Listed are 10 crystals that contain iron with their mean nearest-neighbour distance and formation energy, all computed at the PBE level in VASP 6.6.1.

| crystal | mean nearest-neighbour distance (Å) | formation energy (eV/atom) |
|---|---|---|
| FeCo7 (P4/mmm) | 2.4722 | 0.0199 |
| LaSc2FeO6 (R32) | 2.0209 | −2.8056 |
| Fe2Re (P6_3/mmc) | 2.4296 | −0.0104 |
| Be12Fe (I4/mmm) | 2.1243 | −0.0448 |
| FeAgAs (P4/nmm) | 2.4457 | −0.0056 |
| FeIrP (Amm2) | 2.2584 | −0.3511 |
| Fe3Co2NiSn6 (Cmmm) | 2.6281 | −0.0797 |
| Al2Ga2Fe7 (P-6m2) | 2.4040 | −0.0776 |
| Cr2FeSnC (P4/mmm) | 2.1212 | 0.0403 |
| Sc4AlInFe2 (Pmmm) | 2.7872 | −0.3114 |

The formation energy ranges from −2.8056 eV/atom for LaSc2FeO6 to 0.0403 eV/atom for Cr2FeSnC. Across these crystals, mean nearest-neighbour distance and formation energy vary without a clear connection.